Each row of the table corresponds to one of 9 crystals that contain copper and gives its maximum zone-centre phonon frequency without LO shift, mean nearest-neighbour distance and minimum optical phonon frequency. The values were calculated with LDA using the unnamed plane-wave code.

\begin{tabular}{lrrrr}
\hline
crystal & structure & max. phonon at Γ, no LO shift (cm⁻¹) & mean nearest-neighbour distance (Å) & min. optical phonon at Γ (cm⁻¹) \\
\hline
GaCuO2 & R-3m & 732 & 1.86 & 135.23 \\
Cu2O & Pn-3m & 685 & 1.80 & 62.87 \\
LaCuO2 & R-3m & 675 & 1.93 & 117.56 \\
Zn3CuO4 & C2/m & 541 & 2.01 & 25.59 \\
Al2CuRu & Cmmm & 414 & 2.50 & 63.34 \\
Ti2CoCu & P2\_1/m & 319 & 2.40 & 105.90 \\
NbCu & WC type & 237 & 2.70 & 123.67 \\
CuAu & P4/mmm & 211 & 2.66 & 147.54 \\
Cu3Au4PdSn4 & C2/m & 202 & 2.66 & 17.92 \\
\hline
\end{tabular}

In general, the mean nearest-neighbour distance runs against the maximum zone-centre phonon frequency without LO shift: where the maximum zone-centre phonon frequency without LO shift is higher, the mean nearest-neighbour distance is usually smaller. One departure from this trend is NbCu: its maximum zone-centre phonon frequency without LO shift of 237 cm⁻¹ is higher than that of Cu3Au4PdSn4 (202 cm⁻¹), yet its mean nearest-neighbour distance, 2.70 Å, is larger than the 2.66 Å of Cu3Au4PdSn4.